**Crystals that contain barium: band gaps**

The table below lists the band gaps of 8 crystals that contain barium, calculated with G0W0@LDA in ABINIT 10.8.3. The crystal structures used here had been relaxed beforehand with LDA. Only the mean atomic mass stands apart from the calculated values, because it is determined by the formula.

```
crystal    structure  band gap (eV)  mean atomic mass (u)
BaMg2Bi2       P-3m1          1.106                 120.8
CsBa2PI2       P-6m2          2.045                 115.4
CsBa2PBr2      P-6m2          2.079                  99.7
BaHI          P4/nmm          3.797                  88.4
CsBa2PCl2      P-6m2          2.218                  84.9
BaCaCl2F2       P4mm          7.876                  47.7
BaTiO3           R3m          3.742                  46.6
BaTiO3          P4mm          3.371                  46.6
```

In most cases, a crystal with a larger band gap has a lower mean atomic mass, though this should be read as a tendency rather than a strict rule. Looking closely, BaHI and BaTiO3 (P4mm) do not fit the pattern. The band gap is 3.797 eV for BaHI and 3.371 eV for BaTiO3 (P4mm), while the mean atomic mass is 88.4 u for BaHI and 46.6 u for BaTiO3 (P4mm), so the mean atomic mass of BaHI is higher. The band gap ranges from 1.106 eV for BaMg2Bi2 up to 7.876 eV for BaCaCl2F2.